### Worked example: longitudinal speed of sound, Young's modulus and Debye temperature of crystals of three elements

We look at 15 crystals of three elements. The table gives their longitudinal speed of sound, Young's modulus and Debye temperature. The values were calculated in GPAW with PBE. The mean atomic mass needs no calculation of the crystal. The formula is enough.

| crystal | structure | mean atomic mass (u) | longitudinal speed of sound (km/s) | Young's modulus (GPa) | elastic Debye temperature (K) |
|---|---|---|---|---|---|
| RbSnBr3 | cubic perovskite | 88.8 | 2.9 | 21.3 | 144.5 |
| Zn2CdTe3 | P3m1 | 104.3 | 3.4 | 48.8 | 194.4 |
| Pb4TeS3 | Pm-3m | 131.6 | 3.3 | 67.8 | 204.1 |
| Ga2InSb3 | P6_3mc | 103.3 | 3.7 | 59.4 | 218.2 |
| NaSnP | P6_3mc | 57.6 | 3.8 | 45.1 | 247.2 |
| Ge2SnO6 | C2 | 40.0 | 3.5 | 41.7 | 260.8 |
| CdZnS2 | P3m1 | 60.5 | 4.5 | 60.8 | 268.5 |
| Al2CdSe4 | spinel | 68.9 | 4.5 | 69.3 | 270.4 |
| Li2LaGa | Heusler | 55.6 | 4.0 | 58.2 | 273.7 |
| ZrAlCu2 | Heusler | 61.3 | 5.4 | 126.0 | 358.0 |
| KNbO3 | R3m | 36.0 | 5.6 | 82.5 | 367.8 |
| TaNbP2 | Cm | 84.0 | 6.3 | 283.3 | 471.4 |
| InAlN2 | P3m1 | 42.5 | 6.9 | 193.6 | 527.2 |
| TiNiSi | half-Heusler | 44.9 | 7.4 | 235.1 | 578.8 |
| MgTiO3 | R3c | 24.0 | 8.3 | 198.4 | 682.7 |

TaNbP2 has the highest Young's modulus in the table, 283.3 GPa. The lowest Young's modulus belongs to RbSnBr3, with 21.3 GPa. There is a trend. A higher Young's modulus tends to go with a higher longitudinal speed of sound. The trend has exceptions. One is Pb4TeS3. Its Young's modulus is 67.8 GPa, above the 45.1 GPa of NaSnP. But its longitudinal speed of sound, 3.3 km/s, is lower than the 3.8 km/s of NaSnP.